# Films that contain tin: surface energy, work function and density of states near the Fermi level

The table lists the surface energy, work function and density of states near the Fermi level of 9 films that contain tin. All values were calculated with PBE in VASP.

```
crystal	crystal structure	film	surface energy (J/m²)	work function (eV)	DOS within 0.2 eV of the Fermi level (states/eV per atom)
LaGeSn(100)	I-4m2	8.7 Å	0.7	3.1	0.41
GaSn(10-10)	NiAs type	7.6 Å	0.4	4.1	0.55
LiNi2Sn(110)	Heusler	10.6 Å	1.0	4.1	0.66
PdPtSn8(100)	C222	13.1 Å	0.7	4.2	0.52
CoSn2(101)	I4/mcm	4.2 Å	0.8	4.4	1.09
NiAuSn2(11-20)	P-3m1	10.4 Å	0.8	4.5	0.61
Ni3Sn2(001)	Pnma	4.1 Å	1.1	4.5	0.96
LiAuSn(10-10)	P6_3/mmc	8.2 Å	0.9	4.5	0.31
PtSi2SnC2(010)	Imm2	4.8 Å	1.6	4.9	0.32
```

There is a trend. A larger work function tends to go with a higher surface energy. The trend fails for CoSn2(101) and LiNi2Sn(110). Their work function values are 4.4 eV and 4.1 eV. Their surface energy values are 0.8 J/m² and 1.0 J/m². The surface energy of CoSn2(101) is lower, although its work function is larger. The work function ranges from 3.1 eV for LaGeSn(100) to 4.9 eV for PtSi2SnC2(010).